Band gap and formation energy of crystals of space group Pmn2_1 that contain tellurium

For 7 crystals of space group Pmn2_1 that contain tellurium, the table gives the band gap and formation energy, as calculated with PBEsol in Quantum ESPRESSO. The mean atomic mass follows directly from the formula and was not calculated.

```
crystal,mean atomic mass (u),band gap (eV),formation energy (eV/atom)
FeTeS,72,0.28,-0.3609
TaBiTe4,150,0.00,-0.1626
OsSnTe,146,0.52,0.0267
VSbTe4,114,0.00,-0.0466
GaInTe2,110,0.00,-0.2314
Mg2TeSe,64,1.89,-1.0035
Hg2TeS,140,0.00,-0.1182
```

The formation energy is highest for OsSnTe (0.0267 eV/atom) and lowest for Mg2TeSe (-1.0035 eV/atom). In most cases, the crystal with the higher formation energy also has the higher mean atomic mass. VSbTe4 and TaBiTe4 go against this. VSbTe4 has the higher formation energy (-0.0466 eV/atom against -0.1626 eV/atom), yet its mean atomic mass is lower: 114 u against 150 u.

Measured band gaps are usually larger than those calculated with PBEsol.